**Maximum zone-centre phonon frequency without LO shift, minimum optical phonon frequency, volume per atom and formation energy of crystals that contain zinc**

Here we collect 8 crystals that contain zinc together with their maximum zone-centre phonon frequency without LO shift, minimum optical phonon frequency, volume per atom and formation energy. Every value was calculated with PBEsol, using GPAW 26.7.0.

| crystal | max. phonon at Γ, no LO shift (cm⁻¹) | min. optical phonon at Γ (cm⁻¹) | volume per atom (Å³) | formation energy (eV/atom) |
|---|---|---|---|---|
| LiZnAs (half-Heusler) | 338.69 | 182.9 | 17.0 | -0.492 |
| LaZn3Si2 (P6/mmm) | 321.67 | 72.9 | 17.7 | -0.218 |
| LiZn (Fd-3m) | 416.35 | 146.7 | 14.0 | -0.185 |
| MnZn2Au (P4/mmm) | 238.39 | 76.3 | 14.1 | -0.049 |
| LuZnSn (half-Heusler) | 180.50 | 132.6 | 22.1 | -0.341 |
| ZnCd2SeS2 (I-4m2) | 294.60 | 42.5 | 23.7 | -0.651 |
| ZnCdO2 (P-4m2) | 496.82 | 92.7 | 13.8 | -1.207 |
| Mg2ZnO3 (I4/mmm) | 553.76 | 161.8 | 9.5 | -2.304 |

In most of the table, the maximum zone-centre phonon frequency without LO shift falls as the volume per atom rises, so that a larger volume per atom tends to come with a lower maximum zone-centre phonon frequency without LO shift. LaZn3Si2 and MnZn2Au go against the tendency. Although the volume per atom of LaZn3Si2 is larger (17.7 Å³ versus 14.1 Å³), its maximum zone-centre phonon frequency without LO shift is higher than that of MnZn2Au (321.67 cm⁻¹ versus 238.39 cm⁻¹).